### Work function and density of states near the Fermi level for a set of films with (11-20) faces

This table lists the work function and density of states near the Fermi level of 15 films with (11-20) faces, which I calculated with LDA in SIESTA. All structures come from an earlier relaxation with PBE, and I used them as they were.

```
crystal	crystal structure	film	work function (eV)	DOS within 0.2 eV of the Fermi level (states/eV per atom)
Al3CuPt(11-20)	P3m1	8.5 Å	4.7	0.3
AlCu(11-20)	R-3m	9.7 Å	4.3	0.4
NbN(11-20)	WC type	5.9 Å	3.9	0.6
Si3C(11-20)	R3m	6.8 Å	4.8	0.3
TaSiC2(11-20)	R3m	8.0 Å	4.3	0.3
Y2ClF(11-20)	R3m	3.7 Å	2.5	1.1
PdPt(11-20)	R-3m	5.6 Å	5.5	2.0
Nb2C(11-20)	CdI2 type	7.8 Å	3.2	0.6
CoNiPt2Si2(11-20)	R3m	7.7 Å	5.1	0.7
ZrHfC2(11-20)	R-3m	9.9 Å	3.3	0.3
CuAuSn2(11-20)	P-3m1	6.5 Å	4.5	0.6
TiWN(11-20)	P3m1	6.0 Å	3.3	0.7
AgW2(11-20)	CdI2 type	9.3 Å	5.0	0.9
Co2Pd(11-20)	CdI2 type	6.6 Å	4.6	1.1
Ni2Cu(11-20)	CdI2 type	3.8 Å	4.4	1.7
```

The density of states near the Fermi level and the work function appear unrelated in this set of crystals. Of all the crystals here, PdPt(11-20) has the largest work function (5.5 eV) and Y2ClF(11-20) the smallest work function (2.5 eV).